For 10 point defects in crystals that contain molybdenum, the table gives substitution energy and change in volume per atom. The values come from r2SCAN+rVV10 calculations that I run in VASP 6.6.1.

| crystal | crystal structure | defect | substitution energy (eV) | change in volume (%) |
|---|---|---|---|---|
| Nb2WMoS8 | Pmm2 | In-doped, cell of 24 atoms | 4.193 | 2.83 |
| NbMoTe2Se2 | P-6m2 | Sb-doped, cell of 24 atoms | 3.498 | 3.54 |
| MoTe2 | P6_3/mmc | Li-doped, cell of 24 atoms | 1.720 | 1.83 |
| TiMoTe2Se2 | P3m1 | As-doped, cell of 24 atoms | 1.687 | -0.75 |
| Mo2TeSeS2 | P3m1 | N-doped, cell of 36 atoms | 1.267 | -1.09 |
| Mo4Te5S3 | Cm | Se-doped, cell of 24 atoms | 0.395 | 0.78 |
| Mo2Te3S | P3m1 | As-doped, cell of 24 atoms | 0.326 | -1.51 |
| Mo4Te5Se3 | Pm | S-doped, cell of 24 atoms | -0.313 | -0.82 |
| MoPI | P6_3mc | Te-doped, cell of 24 atoms | -0.447 | -0.11 |
| W3MoTe4Se4 | Pm | Cl-doped, cell of 24 atoms | -0.798 | -1.71 |

The change in volume per atom and the substitution energy mostly go together. A larger change in volume per atom usually comes with a higher substitution energy. Compare Te-doped MoPI with N-doped Mo2TeSeS2. The change in volume per atom is -0.11 % for Te-doped MoPI and -1.09 % for N-doped Mo2TeSeS2. The substitution energy is -0.447 eV and 1.267 eV. So Te-doped MoPI has the larger change in volume per atom and yet the lower substitution energy. In-doped Nb2WMoS8 has the highest substitution energy in the table, 4.193 eV, and Cl-doped W3MoTe4Se4 the lowest, -0.798 eV. The defect energies are for neutral defects, with atoms exchanged with the pure elements.